### A look at density, minimum optical phonon frequency, static permittivity and maximum zone-centre phonon frequency without LO shift in crystals of space group I4/mmm

Here are 10 crystals of space group I4/mmm, each with its density, minimum optical phonon frequency, static permittivity and maximum zone-centre phonon frequency without LO shift. The numbers come from calculations with PBEsol, run in VASP 6.6.1.

| crystal | density (g/cm³) | min. optical phonon at Γ (cm⁻¹) | static relative permittivity | max. phonon at Γ, no LO shift (cm⁻¹) |
|---|---|---|---|---|
| BaC2 | 4.02 | 152 | 12 | 1851.6 |
| Li2SiN2 | 1.70 | 220 | 7 | 1253.1 |
| K2CdH4 | 2.89 | 108 | 14 | 1121.0 |
| CaO2 | 3.35 | −100 | 20 | 921.2 |
| K2SrTa2O7 | 6.19 | 68 | 43 | 794.8 |
| SrLi2Ta2O7 | 6.75 | 72 | 51 | 776.4 |
| Sr2HfO4 | 6.61 | 46 | 103 | 623.8 |
| Mg3Zn2O5 | 4.95 | 109 | 15 | 608.0 |
| Mg2ZnO3 | 4.73 | 160 | 14 | 557.6 |
| Ba2GeO4 | 6.68 | 103 | 26 | 518.1 |

The static permittivity spans a range from 7 for Li2SiN2 to 103 for Sr2HfO4. Crystals with a higher static permittivity tend to have a higher density as well.

Compare CaO2 with Mg2ZnO3. The static permittivity is 20 for CaO2 and 14 for Mg2ZnO3. The density is 3.35 g/cm³ for CaO2 and 4.73 g/cm³ for Mg2ZnO3. So CaO2 has the higher static permittivity but the lower density. On average, the static permittivity is 66 for the 3 crystals that contain strontium. For the rest, it is 15. Some frequencies in the table carry a minus sign. This is the usual way to write an imaginary frequency, and it shows that the structure is not stable as given.